# Copper vacancies: maximum gap near the Fermi level, defect formation energy and outward shift of the neighbours

The following table reports calculated maximum gap near the Fermi level, defect formation energy and outward shift of the neighbours for 9 copper vacancies. The calculations were made with PBE, and VASP was used throughout.

```
crystal     crystal structure                                                                               defect  max. gap near the Fermi level (eV)  defect formation energy (eV)  mean outward shift of neighbours (Å)
AlInCu2O4                R-3m                                                         Cu vacancy, cell of 31 atoms                               1.062                           1.1                                  0.07
CuScO2                   R-3m                                                         Cu vacancy, cell of 27 atoms                               2.526                           1.1                                  0.06
TaCu3Se4                P-43m                                                         Cu vacancy, cell of 31 atoms                               1.599                           1.0                                  0.02
ScAlCu2O4                P2/m                                           Cu vacancy (site 2 of 2), cell of 31 atoms                               2.323                           0.9                                  0.06
AlGaCu2O4               P-3m1                                                         Cu vacancy, cell of 31 atoms                               1.522                           1.1                                  0.05
CuBiSeO                P4/nmm                                                         Cu vacancy, cell of 31 atoms                               0.406                           0.1                                 -0.02
Cu2O                     Cmme  Cu vacancy (site 1 of 2), +2.4% biaxial strain in the (110) plane, cell of 23 atoms                               0.452                          -0.1                                 -0.06
RbLiCu2Te2              P-3m1                                                         Cu vacancy, cell of 23 atoms                               0.789                          -0.2                                 -0.13
KCuH3                  I4/mcm                                                         Cu vacancy, cell of 29 atoms                               1.007                           0.6                                  0.63
```

Crystals with a higher defect formation energy tend, on the whole, to have a larger maximum gap near the Fermi level as well. Compare the Cu vacancy in AlInCu2O4 and the Cu vacancy in ScAlCu2O4: the defect formation energy is higher for the Cu vacancy in AlInCu2O4 (1.1 eV against 0.9 eV), whereas the maximum gap near the Fermi level of the Cu vacancy in AlInCu2O4 is smaller (1.062 eV against 2.323 eV). This does not follow the tendency. The same irregularity appears in the comparison of the Cu vacancy in CuBiSeO with the Cu vacancy in RbLiCu2Te2. Here the defect formation energy of the Cu vacancy in CuBiSeO (0.1 eV) is higher than that of the Cu vacancy in RbLiCu2Te2 (-0.2 eV), and yet the maximum gap near the Fermi level of the Cu vacancy in CuBiSeO is smaller, 0.406 eV against 0.789 eV. Defect energies are stated for neutral defects, with atoms exchanged with the pure elements.